For 6 sheets that contain tellurium, we calculated the density of states near the Fermi level and energy above the bulk with LDA, using VASP 6.6.1, and the results are collected in the table below.

| crystal | form | DOS within 0.2 eV of the Fermi level (states/eV per atom) | energy above the bulk (J/m²) |
|---|---|---|---|
| GePbTeC | 3 layers | 0.24 | 0.414 |
| Ge2P2Te | single layer | 0.35 | 0.506 |
| HfTeS | 3 layers | 0.26 | 0.218 |
| ZrTeSe | 2 layers | 0.27 | 0.274 |
| CdSiTe2Se | single layer | 0.34 | 0.204 |
| HfTe2 | 2 layers | 0.29 | 0.313 |

Sorting the crystals by energy above the bulk brings no visible order to their density of states near the Fermi level.